# Values of density of states near the Fermi level and mean nearest-neighbour distance across crystals of space group R-3

Below are calculated density of states near the Fermi level and mean nearest-neighbour distance for 8 crystals of space group R-3. The method throughout is PBE, and the code is the unnamed code. The mean atomic mass column is taken from the formula, not from any of the runs.

<table>
<tr><th>crystal</th><th>DOS within 0.2 eV of the Fermi level (states/eV per atom)</th><th>mean atomic mass (u)</th><th>mean nearest-neighbour distance (Å)</th></tr>
<tr><td>SnSb7</td><td>0.47</td><td>121.38</td><td>3.00</td></tr>
<tr><td>Ge</td><td>0.14</td><td>72.63</td><td>2.51</td></tr>
<tr><td>HfPdO3</td><td>1.08</td><td>66.58</td><td>2.08</td></tr>
<tr><td>PdPtF6</td><td>1.18</td><td>51.94</td><td>2.01</td></tr>
<tr><td>CuSnO3</td><td>0.87</td><td>46.05</td><td>2.07</td></tr>
<tr><td>VMnB2S6</td><td>0.45</td><td>31.99</td><td>1.95</td></tr>
<tr><td>TiAlO3</td><td>0.40</td><td>24.57</td><td>1.90</td></tr>
<tr><td>VMnB2O6</td><td>0.43</td><td>22.35</td><td>1.52</td></tr>
</table>

The density of states near the Fermi level ranges from 0.14 states/eV per atom for Ge up to 1.18 states/eV per atom for PdPtF6. In this table, the density of states near the Fermi level and the mean atomic mass show no clear relation to each other.